## Crystals of space group C2/m that contain oxygen, calculated band gaps

For 8 crystals of space group C2/m that contain oxygen, band gaps were calculated with WC using SIESTA 5.4.2 and are tabulated below. Structures were relaxed beforehand with PBEsol. Unlike the other columns, the mean atomic mass is taken from the formula.

| crystal | band gap (eV) | mean atomic mass (u) |
|---|---|---|
| Sc2Si2O7 | 4.35 | 23.5 |
| Ba2LaNbO6 | 3.05 | 60.2 |
| HfMoO5 | 1.80 | 50.6 |
| Zn2Sn5O7 | 0.41 | 59.7 |
| Zn2Cu5O7 | 0.00 | 40.0 |
| Zn2Cd5O7 | 0.00 | 57.5 |
| HfTi2MoO8 | 0.00 | 41.5 |
| HfTi2RuO8 | 0.00 | 41.9 |

With mean atomic mass values of 60.2 u and 59.7 u, Ba2LaNbO6 and Zn2Sn5O7 are close, yet their band gap differs clearly: 3.05 eV against 0.41 eV. No clear link between mean atomic mass and band gap appears in these data. Averaged over the 3 crystals that contain zinc, the band gap is 0.14 eV. Over the others it is 1.84 eV.